**Crystals of space group Cmmm that contain aluminium, calculated band gaps**

In the table below, 6 crystals of space group Cmmm that contain aluminium are listed together with their band gaps, which were calculated with AM05 using SIESTA. The structures used here were obtained beforehand by relaxation with PBE. The mean atomic mass in the table is not a result of the calculations but follows from the formula.

| crystal | band gap (eV) | mean atomic mass (u) |
|---|---|---|
| La2LuAl3O9 | 3.22 | 45.2 |
| BaLaAl8 | 0.00 | 49.2 |
| VAlO4 | 0.16 | 23.7 |
| La2TiAl3O9 | 0.00 | 36.7 |
| La2ScAl3O9 | 2.20 | 36.5 |
| BaNaAl8 | 0.00 | 37.6 |

Within this table, the mean atomic mass gives no clear indication of the band gap. La2TiAl3O9 and La2ScAl3O9 have nearly the same mean atomic mass (36.7 u and 36.5 u), but clearly different values of the band gap (0.00 eV and 2.20 eV).